The minimum optical phonon frequency, elastic constant C44 and density of 11 crystals of space group R3 are shown below. They were computed with UPET 0.3.1 at the PET-OMat-S level.

```
crystal    min. optical phonon at Γ (cm⁻¹)  C44 (GPa)  density (g/cm³)
Zr3Sn3N8                              78.8      30.60            5.539
TiCuSn2O6                             85.6      29.21            5.836
Sc2AlBiO6                            107.0      66.55            5.732
Ni3IrSi4                             109.6      55.56            8.306
Ru4Si3Ge                             135.9      74.41            8.558
Co4SiGe3                             140.8      70.96            8.283
TaWMoP3                              145.7     179.37           10.207
ScNi2RuO6                            162.8      84.52            5.487
ScFe2RuO6                            172.2      74.64            5.329
AlNi2SbO6                            181.8     104.94            5.858
Si5SnC6                              188.2     134.15            4.035
```

The elastic constant C44 and the minimum optical phonon frequency tend to rise together. A higher elastic constant C44 usually goes with a higher minimum optical phonon frequency. The tendency does not hold for TaWMoP3 and ScFe2RuO6. The elastic constant C44 of TaWMoP3 is higher: 179.37 GPa against 74.64 GPa. But its minimum optical phonon frequency is lower: 145.7 cm⁻¹ against 172.2 cm⁻¹. The lowest elastic constant C44 is found for TiCuSn2O6, with 29.21 GPa. The highest is found for TaWMoP3, with 179.37 GPa.